# Distance to the site's neighbours and change in volume per atom across calcium-doped crystals

The table lists the distance to the site's neighbours and change in volume per atom of 12 calcium-doped crystals. All values were calculated with PBEsol in the unnamed code.

| crystal | crystal structure | defect | mean distance to neighbours (Å) | change in volume (%) |
|---|---|---|---|---|
| InCuSe2 | I-42d | Ca-doped, cell of 32 atoms | 2.78 | 4.18 |
| GaSb | zinc blende | Ca-doped, cell of 32 atoms | 2.95 | 2.63 |
| ZnTe | wurtzite | Ca-doped, cell of 36 atoms | 2.95 | 2.61 |
| MgTe | R3m | Ca-doped, cell of 42 atoms | 3.00 | 1.24 |
| InSb | zinc blende | Ca-doped, cell of 32 atoms | 3.00 | 1.22 |
| YNbO4 | P2/c | Ca-doped, cell of 24 atoms | 2.41 | 0.88 |
| ScPtSb | half-Heusler | Ca-doped, cell of 48 atoms | 2.86 | 0.75 |
| PbTe | rock salt | Ca-doped, cell of 32 atoms | 3.19 | −0.19 |
| K2MgH4 | I4/mmm | Ca-doped, +3.6% biaxial strain in the (001) plane, cell of 63 atoms | 2.52 | −0.24 |
| Gd2O3 | Ia-3 | Ca-doped, cell of 40 atoms | 2.37 | −0.33 |
| YP5 | P2_1/m | Ca-doped, cell of 36 atoms | 2.97 | −0.48 |
| BaTiO3 | Amm2 | Ca-doped, cell of 40 atoms | 2.78 | −1.20 |

Knowing the distance to the site's neighbours of a crystal in this table says little about its change in volume per atom. In the table, 3 crystals contain oxygen. Their mean change in volume per atom is −0.22 %, compared with 1.30 % for the rest.